Table of mean nearest-neighbour distance, Fermi velocity and density for crystals of three elements

This table covers 7 crystals of three elements. The mean nearest-neighbour distance, Fermi velocity and density shown for each were calculated with HSE06, with the unnamed code as the code.

| crystal | structure | mean nearest-neighbour distance (Å) | mean Fermi velocity (×10⁵ m/s) | density (g/cm³) |
|---|---|---|---|---|
| TaWN2 | P3m1 | 1.95 | 3.191 | 13.261 |
| HfTaC2 | R-3m | 2.25 | 8.940 | 13.647 |
| Ti2GaC | R-3m | 2.28 | 5.852 | 5.461 |
| Hf2AlC | R-3m | 2.45 | 7.544 | 9.898 |
| Hf2InC | R3m | 2.48 | 7.670 | 11.371 |
| AlCu2Mo | P4/mmm | 2.56 | 8.189 | 7.884 |
| MgScCu2 | Heusler | 2.78 | 6.027 | 4.944 |

On the whole, the mean nearest-neighbour distance goes down as the density goes up: where the density is higher, the mean nearest-neighbour distance is mostly smaller. For Hf2InC against Ti2GaC it works the other way: the higher density belongs to Hf2InC (11.371 g/cm³ against 5.461 g/cm³), but the mean nearest-neighbour distance of Hf2InC is larger (2.48 Å against 2.28 Å). The highest density in the table belongs to HfTaC2 (13.647 g/cm³), and the lowest to MgScCu2 (4.944 g/cm³).